## Change in volume per atom, maximum gap near the Fermi level and distance to the site's neighbours in point defects in crystals that contain aluminium

We use VASP to calculate, with PBE, the change in volume per atom, maximum gap near the Fermi level and distance to the site's neighbours of 8 point defects in crystals that contain aluminium. The table collects the results.

```
crystal	crystal structure	defect	change in volume (%)	max. gap near the Fermi level (eV)	mean distance to neighbours (Å)
GaAl3N4	P3m1	16.7% Si	0.1	2.686	1.7809
AlCuO2	P6_3/mmc	Hg-doped, cell of 32 atoms	6.5	1.243	2.2100
Al3Ga3AsP5	P1	Be-doped, cell of 36 atoms	-1.7	1.473	2.2160
AlGaO3	R3	Pb-doped, cell of 40 atoms	4.4	1.779	2.2766
Sc3Al2InN6	P3m1	Hg-doped, cell of 36 atoms	1.4	1.615	2.2773
Al2HgS4	spinel	6.25% Co	-0.9	1.335	2.3192
La2AlGaO6	R-3	Ca-doped, cell of 30 atoms	-0.7	4.483	2.3918
AlGa3As3P	Cm	16.7% Ge	1.8	0.368	2.5363
```

Of all entries, AlGa3As3P with 16.7% Ge shows the largest distance to the site's neighbours (2.5363 Å), while GaAl3N4 with 16.7% Si shows the smallest distance to the site's neighbours (1.7809 Å). Across the table, the distance to the site's neighbours and the maximum gap near the Fermi level vary without a clear pattern between them.